Calculated maximum atomic spin moment, defect formation energy and outward shift of the neighbours of point defects in crystals that contain arsenic

Each of the 6 point defects in crystals that contain arsenic in the table was calculated with PBEsol using the unnamed code, and the columns give their maximum atomic spin moment, defect formation energy and outward shift of the neighbours.

| crystal | crystal structure | defect | max. spin moment of an atom (μB) | defect formation energy (eV) | mean outward shift of neighbours (Å) |
|---|---|---|---|---|---|
| LaCrAsS | P4/nmm | Cr-on-As antisite, cell of 32 atoms | 2.8 | 4.0 | −0.253 |
| KFe2As2 | I4/mmm | Fe vacancy, cell of 24 atoms | 1.4 | 1.0 | −0.047 |
| CeGaNi2As | I4mm | Ce vacancy, cell of 24 atoms | 0.3 | 4.1 | 0.010 |
| Al5As2P3 | I-4m2 | Al-on-P antisite (site 1 of 2), cell of 50 atoms | 0.2 | 4.3 | 0.168 |
| GaIn5SbAs5 | P3m1 | Ga vacancy, cell of 47 atoms | 0.1 | 2.9 | −0.147 |
| LuInAsCl | – | Cl vacancy, sheet, cell of 35 atoms | 0.0 | 4.3 | 0.023 |

Crystals with a larger outward shift of the neighbours tend to have a higher defect formation energy as well, although the trend is not without exceptions. An exception is found in the Fe vacancy in KFe2As2 and the Cr-on-As antisite in LaCrAsS, where the crystal with the larger outward shift of the neighbours, the Fe vacancy in KFe2As2 (−0.047 Å against −0.253 Å), has the lower defect formation energy, 1.0 eV against 4.0 eV.

All defects are taken to be neutral. Their energies are given for atoms exchanged with the pure elements.